This table lists the volume per atom, band gap and density of 9 crystals of space group R-3 that contain tellurium, which I calculated with PBEsol in VASP.

| crystal | volume per atom (Å³) | band gap (eV) | density (g/cm³) |
|---|---|---|---|
| PdPt3Te8 | 23.8 | 0.0 | 9.973 |
| Pd2PtTe6 | 24.0 | 0.0 | 9.008 |
| Rh3Te8 | 23.8 | 0.0 | 8.432 |
| Ba2SrTeO6 | 15.7 | 3.4 | 6.191 |
| AlInTe3 | 29.1 | 0.0 | 5.981 |
| Mg3TeO6 | 11.1 | 3.1 | 4.442 |
| Mn3TeO6 | 12.0 | 0.0 | 5.366 |
| TeSeO6 | 10.6 | 1.0 | 5.907 |
| Mo6SbTe8 | 24.0 | 0.0 | 7.932 |

On the whole, a larger volume per atom goes with a smaller band gap in this table. Compare Ba2SrTeO6 with TeSeO6. With 15.7 Å³ against 10.6 Å³, Ba2SrTeO6 has a larger volume per atom, yet its band gap of 3.4 eV is larger than the 1.0 eV of TeSeO6.